What follows is a table of density and volume per atom for 14 crystals with the rock-salt structure, computed with PBEsol+SOC in the unnamed plane-wave code. The mean atomic mass is fixed by the formula, so it is not something the calculations produced.

| crystal | density (g/cm³) | mean atomic mass (u) | volume per atom (Å³) |
|---|---|---|---|
| SnTe | 6.58 | 123.2 | 31.09 |
| MgSe | 4.24 | 51.6 | 20.25 |
| AgBr | 6.82 | 93.9 | 22.85 |
| BaTe | 5.26 | 132.5 | 41.83 |
| YTe | 6.40 | 108.3 | 28.09 |
| ZrC | 6.74 | 51.6 | 12.72 |
| SrO | 5.12 | 51.8 | 16.81 |
| TlBr | 6.77 | 142.1 | 34.85 |
| ZrN | 7.40 | 52.6 | 11.80 |
| LiBr | 3.64 | 43.4 | 19.82 |
| CaSe | 3.91 | 59.5 | 25.27 |
| RbBr | 3.42 | 82.7 | 40.17 |
| InTe | 6.89 | 121.2 | 29.22 |
| NaI | 3.80 | 74.9 | 32.78 |

The volume per atom and the mean atomic mass mostly move together in this table, with a larger volume per atom usually meaning a higher mean atomic mass. Compare LiBr with ZrN: the volume per atom is 19.82 Å³ for LiBr and 11.80 Å³ for ZrN, so LiBr has the larger volume per atom. Even so, its mean atomic mass of 43.4 u is lower than the 52.6 u of ZrN.

The volume per atom is largest for BaTe (41.83 Å³) and smallest for ZrN (11.80 Å³). Averaged over the 4 crystals that contain tellurium, the volume per atom is 32.56 Å³. For the remaining crystals the mean is 23.73 Å³.